### Worked example: maximum shift of a host atom and density of states near the Fermi level of point defects in crystals that contain rhodium

For this exercise we calculated the maximum shift of a host atom and density of states near the Fermi level of 11 point defects in crystals that contain rhodium with PBE, using Quantum ESPRESSO 7.5, and collected the results in the table.

```
crystal      crystal structure                                                                  defect  max. shift of a host atom (Å)  DOS within 0.4 eV of the Fermi level (states/eV per atom)
MgRh                 CsCl type                                        B interstitial, cell of 33 atoms                          0.545                                                        0.5
CuRh2S4                 spinel                                             S vacancy, cell of 27 atoms                          0.502                                                        0.5
Rh                         fcc                                       Rh interstitial, cell of 28 atoms                          0.371                                                        1.4
RhPb2                   I4/mcm                                        O interstitial, cell of 25 atoms                          0.230                                                        0.5
AlAgRhRu                 F-43m                                     Al-on-Ru antisite, cell of 32 atoms                          0.153                                                        1.0
Al2Rh                   P4/mmm                                       Rh interstitial, cell of 25 atoms                          0.096                                                        0.4
Pt2Rh                CdI2 type  Pt vacancy, +1.5% biaxial strain in the (0001) plane, cell of 26 atoms                          0.082                                                        1.6
HfRh3               Cu3Au type                                            Hf vacancy, cell of 31 atoms                          0.059                                                        1.0
Al6NiRh2Ru3               Immm                             Ru vacancy (14-fold site), cell of 23 atoms                          0.059                                                        0.3
Rh3W                  P6_3/mmc     W vacancy, +1% biaxial strain in the (0001) plane, cell of 23 atoms                          0.048                                                        0.9
RhRu                      R-3m                                            Rh vacancy, cell of 31 atoms                          0.030                                                        1.2
```

The maximum shift of a host atom is largest for the B interstitial in MgRh, at 0.545 Å, and smallest for the Rh vacancy in RhRu, at 0.030 Å. Knowing the density of states near the Fermi level of a crystal here tells us little about its maximum shift of a host atom.